## Calculated lattice parameter a, Grüneisen parameter and entropy at 298 K of crystals with the fluorite structure

For 16 crystals with the fluorite structure, the lattice parameter a, Grüneisen parameter and entropy at 298 K were calculated with PET-OMAD-S using UPET, and the results are collected below.

```
crystal	a (Å)	Grüneisen parameter at 300 K	entropy at 298 K (J/(K·mol of atoms))
CaH2	5.35	1.384	11.99
BaCl2	7.25	2.346	42.69
HgF2	5.53	2.633	35.97
IrSn2	6.34	1.839	39.90
BaF2	6.16	1.919	32.99
SrBr2	7.30	2.040	47.76
SrCl2	6.91	1.799	38.40
VH2	4.16	2.039	9.81
PtSn2	6.45	1.952	44.22
CaCl2	6.62	2.123	35.82
SiPb2	6.98	1.961	52.60
NiSi2	5.39	1.948	21.55
CaF2	5.42	1.767	23.16
PbF2	5.90	3.153	38.22
NiCu2	5.40	0.840	36.09
ScH2	4.72	1.097	9.34
```

Values of lattice parameter a range from 4.16 Å for VH2 to 7.30 Å for SrBr2. Crystals with a larger lattice parameter a tend to have a higher entropy at 298 K as well.

The trend does not hold for BaF2 and NiCu2, among others: BaF2 has the larger lattice parameter a of the two (6.16 Å against 5.40 Å) but a lower entropy at 298 K (32.99 J/(K·mol of atoms) against 36.09 J/(K·mol of atoms)). The comparison of CaCl2 with PbF2 also runs against the tendency. CaCl2 has a larger lattice parameter a, 6.62 Å compared with 5.90 Å, while its entropy at 298 K, 35.82 J/(K·mol of atoms), is lower than that of PbF2, 38.22 J/(K·mol of atoms). CaH2 and NiCu2 nearly match in lattice parameter a (5.35 Å, 5.40 Å) but not in entropy at 298 K (11.99 J/(K·mol of atoms), 36.09 J/(K·mol of atoms)).